Each row holds one of 11 crystals that contain magnesium, with its band gap, minimum optical phonon frequency and volume per atom as calculated by LDA in SIESTA.

| crystal | structure | band gap (eV) | min. optical phonon at Γ (cm⁻¹) | volume per atom (Å³) |
|---|---|---|---|---|
| MgBe3O4 | Pm | 5.627 | 213 | 7.9 |
| MgSiN2 | R3m | 1.562 | 195 | 10.7 |
| MgGeN2 | P3m1 | 0.198 | 149 | 11.9 |
| MgHf2ZnO6 | R3 | 4.669 | 125 | 11.1 |
| MgCuP | Pnma | 0.000 | 85 | 14.1 |
| Mg2PbP2 | P-4m2 | 0.000 | 75 | 21.3 |
| Mg3Bi2 | P-3m1 | 0.000 | 55 | 27.3 |
| MgMnTeSe | Pmm2 | 0.358 | 52 | 27.9 |
| MgHg2AsP | P3m1 | 0.000 | 48 | 20.7 |
| MgMnTe2 | P3m1 | 0.263 | 33 | 31.2 |
| MgAgHBr2 | Pmmm | 2.007 | 31 | 19.0 |

The volume per atom and the minimum optical phonon frequency tend to move in opposite directions: a larger volume per atom usually comes with a lower minimum optical phonon frequency. The tendency does not hold for Mg3Bi2 and MgAgHBr2. Although Mg3Bi2 has a larger volume per atom (27.3 Å³, against 19.0 Å³ for MgAgHBr2), its minimum optical phonon frequency of 55 cm⁻¹ is higher than the 31 cm⁻¹ of MgAgHBr2. At 31.2 Å³, the volume per atom of MgMnTe2 is the largest in the table. MgBe3O4 sits at the other end with 7.9 Å³. The volumes here come from LDA, which usually makes them slightly smaller than measured. The densities are therefore slightly too high.